## The Debye temperature, Young's modulus, minimum optical phonon frequency and bulk modulus of crystals of space group P4/mmm

This step of the workflow collects the Debye temperature, Young's modulus, minimum optical phonon frequency and bulk modulus of 15 crystals of space group P4/mmm, each calculated with PET-OMat-S using UPET.

| crystal | elastic Debye temperature (K) | Young's modulus (GPa) | min. optical phonon at Γ (cm⁻¹) | bulk modulus (GPa) |
|---|---|---|---|---|
| YAlAs2 | 320 | 93.94 | -62.8 | 77.7 |
| MgSnS2 | 343 | 84.23 | 54.4 | 63.2 |
| CaCdSn2 | 199 | 50.64 | 47.7 | 40.9 |
| Hg4Te2SeS | 158 | 48.54 | -45.4 | 50.5 |
| Al4Ni3Ru | 532 | 226.63 | 156.4 | 168.0 |
| V2FeRu | 437 | 210.38 | 143.7 | 215.9 |
| Fe6CoPt | 387 | 187.63 | 118.5 | 166.0 |
| MnCr2Fe | 458 | 195.82 | 119.3 | 158.5 |
| ScInN2 | 599 | 275.88 | 152.5 | 177.1 |
| VGaPb2O6 | 430 | 196.11 | -361.6 | 152.5 |
| Ti2MnFe | 475 | 194.74 | 152.4 | 173.5 |
| Mn4Ga5Ni | 389 | 153.21 | 58.4 | 103.8 |
| CsYSn2O6 | 482 | 203.55 | -150.6 | 137.3 |
| CsMg4P3 | 298 | 46.16 | 34.6 | 29.9 |
| Al4CuRu | 436 | 130.72 | 109.8 | 104.1 |

Of the crystals in the table, ScInN2 has the highest Young's modulus, at 275.88 GPa, and CsMg4P3 has the lowest, at 46.16 GPa. In this table, a higher Young's modulus mostly goes along with a higher Debye temperature. This does not hold for V2FeRu and Ti2MnFe. Although V2FeRu has the higher Young's modulus of the two (210.38 GPa against 194.74 GPa), its Debye temperature is lower, at 437 K against 475 K.

By convention, the phonon frequencies in this table are given as negative when they are imaginary. A structure with such a frequency is not stable in its present form.